**Hafnium-doped crystals: change in volume per atom and distance to the site's neighbours**

Here we have 15 hafnium-doped crystals, and the table gives their change in volume per atom and distance to the site's neighbours as we calculate them with PBEsol in VASP 6.6.1.

| crystal | crystal structure | defect | change in volume (%) | mean distance to neighbours (Å) |
|---|---|---|---|---|
| TaNbCr4 | F-43m | Hf-doped, cell of 24 atoms | 0.77 | 2.8941 |
| WO3 | P4/ncc | Hf-doped, cell of 32 atoms | 2.15 | 2.0302 |
| Nb3Al | Pm-3n | Hf-doped, cell of 32 atoms | 0.74 | 3.0181 |
| Sc2Si2O7 | C2/m | Hf-doped, cell of 33 atoms | 1.07 | 2.0883 |
| InRu | CsCl type | Hf-doped, cell of 32 atoms | -0.06 | 2.7647 |
| TiAlRu2 | Heusler | Hf-doped, cell of 32 atoms | 1.11 | 2.6579 |
| TaNbVC3 | P3m1 | Hf-doped, cell of 24 atoms | 2.89 | 2.2121 |
| LuVS4 | I4_1/amd | Hf-doped, cell of 36 atoms | 2.19 | 2.3146 |
| Zr4H7O | P-43m | Hf-doped, cell of 24 atoms | -0.63 | 2.0597 |
| Zr4Ru2N | Fd-3m | Hf-doped, cell of 28 atoms | -0.16 | 2.6707 |
| Nb3Ga2 | P4/mbm | Hf-doped, cell of 30 atoms | 0.62 | 2.7289 |
| NbSi2 | P6_422 | Hf-doped, cell of 27 atoms | 0.98 | 2.7273 |
| Sc3AlInN5 | Cm | Hf-doped, cell of 30 atoms | 0.19 | 2.2027 |
| YSc4InN6 | C2/m | Hf-doped, cell of 36 atoms | -0.07 | 2.2247 |
| Al5CuWMo | P4/mmm | Hf-doped, cell of 32 atoms | 1.59 | 2.7492 |

Sorting by change in volume per atom doesn't sort the crystals by distance to the site's neighbours in any clear way. The 3 crystals that contain oxygen have a mean distance to the site's neighbours of 2.0594 Å, and the others have one of 2.5971 Å.